### Calculated refractive index, static permittivity and mean nearest-neighbour distance of crystals that contain lithium

Listed below are 8 crystals that contain lithium, each with its refractive index, static permittivity and mean nearest-neighbour distance, all calculated with LDA as implemented in VASP.

\begin{tabular}{lrrrr}
\hline
crystal & structure & long-wavelength refractive index & static relative permittivity & mean nearest-neighbour distance (Å) \\
\hline
Li2ZrMoO6 & R-3 & 2.5 & 131.63 & 1.9285 \\
BaLiH3 & cubic perovskite & 2.3 & 13.12 & 2.1080 \\
Li2TeO3 & Cc & 2.0 & 10.13 & 1.9101 \\
Li3ClO & Pm-3m & 1.8 & 15.00 & 2.0499 \\
NaLi2As & Heusler & 2.8 & 15.07 & 2.7159 \\
LiF & wurtzite & 1.4 & 4.14 & 1.8201 \\
LiF & zinc blende & 1.4 & 4.03 & 1.8221 \\
Li2CN2 & I4/mmm & 1.7 & 4.99 & 1.5433 \\
\hline
\end{tabular}

Of the crystals listed, NaLi2As has the largest mean nearest-neighbour distance, at 2.7159 Å, and Li2CN2 the smallest mean nearest-neighbour distance, at 1.5433 Å. The table shows a broad tendency for the mean nearest-neighbour distance to follow the refractive index: where the refractive index is higher, the mean nearest-neighbour distance is usually larger too. Li2CN2 departs from this trend. Its refractive index is higher than that of LiF (zinc blende) (1.7 against 1.4), yet its mean nearest-neighbour distance is smaller (1.5433 Å against 1.8221 Å).